We calculated Debye temperature, formation energy and bulk modulus for 12 crystals that contain strontium. The method was PBE and the program was VASP 6.6.1. The results are collected in the table below.

```
crystal,elastic Debye temperature (K),formation energy (eV/atom),bulk modulus (GPa)
K5SrCaP3 (I-4m2),253.3,-0.5050,21.0
SrLi3InTe4 (P-43m),147.6,-0.7627,26.8
BaSrCl2F2 (Imma),250.4,-3.2705,42.9
Sr4Se3S (Pm-3m),273.5,-2.0769,43.0
SrSi2 (CdI2 type),364.0,-0.3618,55.0
Sr3CdF8 (Pm-3m),322.7,-3.4843,71.5
Sr2CaO3 (P-3m1),473.7,-2.7918,90.2
Sr3LiTaO6 (R-3c),391.2,-2.8425,92.8
Sr2HfPbO6 (P4/mmm),432.1,-2.4816,135.7
Sr2GaSbO6 (P4/mmm),548.5,-2.1713,142.1
Sr2ZrSnO6 (P4/mmm),540.8,-2.7359,148.8
BaSrHf2O6 (Cmmm),479.0,-3.3923,154.1
```

For most crystals here, the bulk modulus and the Debye temperature change in the same direction. A higher bulk modulus usually comes with a higher Debye temperature. Not every pair fits. Compare BaSrHf2O6 (bulk modulus 154.1 GPa, Debye temperature 479.0 K) with Sr2GaSbO6 (bulk modulus 142.1 GPa, Debye temperature 548.5 K). The bulk modulus is higher for BaSrHf2O6, and yet the Debye temperature is lower. It helps to look at a subset. Among the crystals, 6 contain oxygen. Their mean bulk modulus is 127.3 GPa, against 43.4 GPa for the remaining ones. It is worth remembering that some of these crystals exist only on paper. Calculations of this kind cannot show whether all of them can be made.